In the table, 8 films that contain boron are listed together with their mean nearest-neighbour distance and surface energy, obtained from PBEsol calculations performed in GPAW 26.7.0.

```
crystal,crystal structure,film,mean nearest-neighbour distance (Å),surface energy (J/m²)
InBAs2(11-20),R3m,5.7 Å,2.140,0.198
VZn2BAs4(100),I-4,13.4 Å,2.214,0.966
BeAlB(110),half-Heusler,5.2 Å,2.097,2.002
FeNiB2(010),Pmn2_1,10.2 Å,1.942,2.813
BN(11-20),wurtzite,3.8 Å,1.458,2.841
ScTaB2(100),Pmn2_1,4.7 Å,2.050,2.878
CoB(100),Pnma,7.6 Å,1.924,3.527
ScB12(001),Fm-3m,7.4 Å,1.731,4.053
```

When the crystals are compared in pairs, the one with the larger mean nearest-neighbour distance usually has the lower surface energy. A counterexample is CoB(100), whose mean nearest-neighbour distance (1.924 Å) is larger than that of BN(11-20) (1.458 Å) but whose surface energy (3.527 J/m²) is higher than the value for BN(11-20) (2.841 J/m²). Of the crystals listed, ScB12(001) has the highest surface energy, 4.053 J/m², and InBAs2(11-20) has the lowest surface energy, 0.198 J/m².